### Point defects in crystals that contain nickel compared by change in volume per atom and substitution energy

What follows is a table of 10 point defects in crystals that contain nickel, each given with its change in volume per atom and substitution energy. None of these figures was measured: they come from calculations with r2SCAN, carried out in VASP 6.6.1.

```
crystal   crystal structure                      defect  change in volume (%)  substitution energy (eV)
ScNi2           cubic Laves  Co-doped, cell of 24 atoms                 -0.16                     0.577
ZrAlNi                P-62m  Hf-doped, cell of 27 atoms                 -0.30                     0.012
NiSi2              fluorite  Cu-doped, cell of 48 atoms                 -0.33                    -0.629
NiPdGe               P4/nmm  Sn-doped, cell of 24 atoms                  2.29                     0.635
Al3Ni                  Pmmm  Zn-doped, cell of 32 atoms                 -0.67                    -0.015
Co2NiS4              spinel  Sb-doped, cell of 28 atoms                  5.69                     2.188
CoNiSi4                Pmmn  Ru-doped, cell of 24 atoms                  2.60                     0.546
AlNi              CsCl type  Ru-doped, cell of 32 atoms                  1.03                    -0.137
CaNi3O4               Pm-3n   S-doped, cell of 32 atoms                  3.83                     3.046
Co2NiSi6              P-3m1  Ge-doped, cell of 36 atoms                  0.62                     0.768
```

The substitution energy ranges from -0.629 eV for Cu-doped NiSi2 to 3.046 eV for S-doped CaNi3O4. A larger change in volume per atom usually goes along with a higher substitution energy, although the pattern is not strict. The trend fails for Ru-doped CoNiSi4 against Ge-doped Co2NiSi6: Ru-doped CoNiSi4 leads in change in volume per atom (2.60 % against 0.62 %), but its substitution energy is lower (0.546 eV against 0.768 eV).

All defects are taken to be neutral. Their energies are given for atoms exchanged with the pure elements.